Calculated formation energy and volume per atom of crystals of space group Cm

Listed here are 10 crystals of space group Cm together with their formation energy and volume per atom, which were computed with PBE+D3(BJ) using VASP 6.6.1. Unlike the other columns, the mean atomic mass is derived from the formula rather than calculated.

```
crystal	formation energy (eV/atom)	volume per atom (Å³)	mean atomic mass (u)
CdH2O2	-1.09	10.10	29.28
Se7S	0.11	22.80	73.11
Ta2PdTeSeS4	-0.79	20.29	89.24
Ga4Te3Se3	-0.25	24.54	89.86
Bi2Sb2TeS5	-0.37	26.00	94.94
TiWMo2Te2Se6	-0.57	21.06	96.05
Sb4Te2Se3S	-0.21	27.59	101.12
ZrHf3TeSe7	-1.27	24.88	108.92
GeSnBi2Sb2Te8	-0.17	31.76	133.83
Bi3SbTe6	-0.20	33.11	151.43
```

The volume per atom and the mean atomic mass tend to rise together: where the volume per atom is larger, the mean atomic mass is mostly higher too. Ga4Te3Se3 and TiWMo2Te2Se6 go against this: Ga4Te3Se3 has the larger volume per atom of the two (24.54 Å³ against 21.06 Å³), yet its mean atomic mass is lower (89.86 u against 96.05 u). Taken separately, the 4 crystals that contain antimony average 29.62 Å³ in volume per atom, and the rest average 20.61 Å³.

It should be kept in mind that calculations like these leave open whether all of the crystals can be made, as some exist only on paper.